Net spin moment per atom and density of states near the Fermi level calculated for films with (001) faces

The table lists the net spin moment per atom and density of states near the Fermi level of 16 films with (001) faces, calculated with PBEsol in GPAW.

```
crystal        crystal structure                     film  net moment per atom (μB)  DOS within 0.2 eV of the Fermi level (states/eV per atom)
Ti4VSi3(001)                   –   10 Å, V at the surface                      0.13                                                        0.9
CoNi2H3(001)                   –  11 Å, Co at the surface                      0.27                                                        0.7
VO2(001)                P4_2/mnm                    5.6 Å                      0.33                                                        0.5
AlCo2Cu(001)                C2/c                    6.2 Å                      0.64                                                        1.0
CoNi4(001)                  C2/m                   10.5 Å                      0.87                                                        1.5
Fe2Si(001)                I4/mmm                   13.2 Å                      0.96                                                        0.9
FeNi2Ru(001)                   –   8 Å, Ru at the surface                      1.10                                                        1.3
CoPd(001)                   C2/m                   13.1 Å                      1.13                                                        1.2
CoPt(001)                   C2/m                    4.4 Å                      1.24                                                        1.2
Co2Pd(001)                     –  12 Å, Co at the surface                      1.32                                                        1.1
FeCoNiO3(001)                  –  13 Å, Ni at the surface                      1.44                                                        0.8
HfMnAu(001)                    –  12 Å, Mn at the surface                      1.49                                                        0.7
Fe3Ni2(001)                 Immm                    6.6 Å                      1.89                                                        1.0
MnS(001)               rock salt                    9.9 Å                      2.10                                                        0.7
FeCo(001)                   Imma                   11.9 Å                      2.20                                                        0.8
Fe(001)                      bcc                    4.2 Å                      2.74                                                        1.2
```

The net spin moment per atom does not follow the density of states near the Fermi level in any clear way here. In this set, Ti4VSi3(001) has the smallest net spin moment per atom, 0.13 μB, and Fe(001) the largest, 2.74 μB.